## Calculated effective hole mass and minimum direct gap of crystals that contain aluminium

The table lists the calculated effective hole mass and minimum direct gap of 13 crystals that contain aluminium, obtained at the PBEsol level with CP2K. The calculations started from structures that had already been relaxed with r2SCAN. No calculation was needed for the mean atomic mass, which followed from each formula. It should be kept in mind that such calculations could not settle whether all of these crystals were makeable, as some existed only on paper.

| crystal | hole mass (mₑ) | mean atomic mass (u) | minimum direct gap (eV) |
|---|---|---|---|
| YTaNbAlO8 (P2) | 1.87 | 43.14 | 3.5 |
| Sc2AlGaO6 (R3) | 1.59 | 28.26 | 4.4 |
| SrTiAl2O6 (R32) | 1.30 | 28.54 | 2.0 |
| LuYAl2O6 (P-3m1) | 1.22 | 41.38 | 3.8 |
| ZrAl2PbO6 (R32) | 1.16 | 44.84 | 2.7 |
| Al2O3 (Pbcn) | 1.01 | 20.39 | 5.5 |
| BaHfAl2O6 (I-42m) | 0.95 | 46.58 | 3.4 |
| BaZrAl2O6 (I-42m) | 0.95 | 37.85 | 3.0 |
| Al5GaN6 (Amm2) | 0.52 | 24.06 | 2.8 |
| Y2Sc3Al2InN8 (Pmm2) | 0.42 | 37.09 | 0.6 |
| AlIn3B2N6 (Cm) | 0.36 | 39.76 | 0.7 |
| AlGa2In3P6 (Pm) | 0.20 | 58.06 | 1.0 |
| Al2In3As3P2 (R3m) | 0.14 | 68.51 | 0.6 |

- Crystals with a larger effective hole mass mostly had a larger minimum direct gap as well.
- Not every pair followed this tendency. SrTiAl2O6 had the larger effective hole mass (1.30 mₑ against 0.95 mₑ for BaHfAl2O6), yet its minimum direct gap was smaller: 2.0 eV against 3.4 eV.
- Among the 8 crystals that contain oxygen, the effective hole mass averaged 1.26 mₑ, against 0.33 mₑ among the rest.